Films that contain phosphorus compared by ionisation energy and electron affinity

Here we compare ionisation energy and electron affinity for 14 films that contain phosphorus. The values come from calculations with PBEsol, run in Quantum ESPRESSO 7.5.

```
crystal,crystal structure,film,ionisation energy (eV),electron affinity (eV)
AlGa2P2N(11-20),P3m1,3.6 Å,5.82,3.6
Al2GaP3(010),–,"12 Å, P at the surface",5.55,4.4
AgPS3(010),C2/m,13.5 Å,5.43,4.0
AlGa3InP5(11-20),R3m,7.8 Å,5.42,4.2
AlGa4AsP4(11-20),R3m,5.8 Å,5.38,5.1
GaP(110),–,"10 Å, P at the surface",5.32,4.5
Na3PN2O6(010),Imm2,15.7 Å,5.23,2.9
Al3Sb2P(110),Cmc2_1,12.5 Å,5.17,4.0
GaIn2AsP2(100),Imm2,8.2 Å,5.10,4.0
In3SbP2(11-20),P3m1,8.6 Å,4.93,3.9
Ga4InSb4P(010),Cm,6.4 Å,4.74,4.6
In5AsP2N2(100),I-4m2,5.9 Å,4.74,4.7
In2BiP(110),–,"8 Å, Bi at the surface",3.61,3.5
RbKZn2P2(11-20),–,"8 Å, Rb at the surface",3.45,2.1
```

The largest electron affinity belongs to AlGa4AsP4(11-20) (5.1 eV). The smallest electron affinity belongs to RbKZn2P2(11-20) (2.1 eV). No clear link between electron affinity and ionisation energy appears here.